Values of volume per atom and maximum zone-centre phonon frequency without LO shift in crystals of three elements

The following table gives calculated volume per atom and maximum zone-centre phonon frequency without LO shift for 12 crystals of three elements. The calculations used PET-OMat-S as implemented in UPET.

\begin{tabular}{lrr}
\hline
crystal & volume per atom (Å³) & max. phonon at Γ, no LO shift (cm⁻¹) \\
\hline
VBO3 (R-3c) & 9.401 & 1181.84 \\
BaCaH4 (Pmn2\_1) & 15.387 & 1006.53 \\
Ni6SiTe2 (I4mm) & 14.374 & 314.29 \\
WMo2C3 (Cm) & 10.462 & 662.42 \\
Y3CoO6 (P-62m) & 17.037 & 585.69 \\
Si2SnC (Fmm2) & 18.956 & 678.21 \\
TiNbGe4 (F222) & 16.367 & 283.14 \\
LaScO3 (P-3m1) & 13.997 & 609.02 \\
Ga3In2P5 (R3m) & 23.066 & 361.54 \\
CoNi3Pt2 (C2/m) & 12.650 & 266.05 \\
Al4CoCu3 (P3m1) & 13.605 & 323.27 \\
Ba2CuS3 (P-6) & 35.600 & 336.06 \\
\hline
\end{tabular}

VBO3 shows the highest maximum zone-centre phonon frequency without LO shift in the table (1181.84 cm⁻¹), while CoNi3Pt2 shows the lowest maximum zone-centre phonon frequency without LO shift (266.05 cm⁻¹). Across the table, the volume per atom and the maximum zone-centre phonon frequency without LO shift vary without a recognizable connection. The mean maximum zone-centre phonon frequency without LO shift is 792.18 cm⁻¹ for the 3 crystals that contain oxygen and 470.17 cm⁻¹ for all other crystals in the table.